The table that follows reports the volume per atom, density and effective hole mass of 7 crystals that contain tantalum, each calculated with LDA in VASP.

| crystal | volume per atom (Å³) | density (g/cm³) | hole mass (mₑ) |
|---|---|---|---|
| TaNbO5 (Pm) | 13.5 | 6.20 | 2.06 |
| TaVSb2O10 (Cm) | 13.0 | 5.80 | 2.08 |
| ScTaO4 (I-4m2) | 12.8 | 6.25 | 1.64 |
| SrLi2TaNbO7 (I4mm) | 11.5 | 5.86 | 1.49 |
| LuY2ScTa4O16 (C2) | 11.4 | 8.36 | 1.93 |
| TaNbN2 (Imm2) | 10.5 | 11.93 | 0.15 |
| TaNbH2O6 (R32) | 8.7 | 7.08 | 0.74 |

The density and the volume per atom largely run against each other, so a higher density mostly comes with a smaller volume per atom. The trend does not hold for TaNbO5 and TaVSb2O10. Although the density of TaNbO5, 6.20 g/cm³, is higher than that of TaVSb2O10, 5.80 g/cm³, its volume per atom is larger, at 13.5 Å³ against 13.0 Å³. Although TaNbO5 has the larger volume per atom, it is the denser of the two, because its atoms are heavier on average, at 50.55 u against 45.39 u for TaVSb2O10.

Volumes from LDA tend to be slightly smaller than measured values, which makes the resulting densities slightly too high.